Calculated distance to the site's neighbours and change in volume per atom of point defects in crystals that contain tantalum

Calculations were carried out with UPET 0.3.1 at the PET-OMat-S+D3(BJ) level for 11 point defects in crystals that contain tantalum. The distance to the site's neighbours and change in volume per atom obtained are listed below.

```
crystal,crystal structure,defect,mean distance to neighbours (Å),change in volume (%)
TaAgS3,Pnma,25% Ca,2.743,4.87
TaP,I4_1md,"Zr-doped, cell of 36 atoms",2.561,0.76
YTaO4,P2/c,6.25% P,2.300,4.39
ScTaO4,P2/c,"C-doped, cell of 24 atoms",2.177,1.76
TaNO,P2_1/c,"C-doped, cell of 24 atoms",2.109,0.59
MgTa2O6,P4_2/mnm,25% Zr,2.094,2.58
NaLiTa2O6,R3,"Hf-doped, cell of 40 atoms",2.064,0.96
LiTa2AgO6,R3,"Nb-doped, cell of 40 atoms",2.022,0.15
Li5TaO5,C2/m,"W-doped, cell of 66 atoms",1.948,-0.39
LuYTa2O8,C2,"Ir-doped, cell of 24 atoms",1.941,-0.18
TaNbO5,P1,"Ti-doped, cell of 42 atoms",1.925,-0.66
```

Crystals with a larger change in volume per atom tend to have a larger distance to the site's neighbours as well. A departure from this tendency is seen for MgTa2O6 with 25% Zr and Zr-doped TaP. Although the change in volume per atom of MgTa2O6 with 25% Zr (2.58 %) is larger than that of Zr-doped TaP (0.76 %), its distance to the site's neighbours is smaller, at 2.094 Å against 2.561 Å.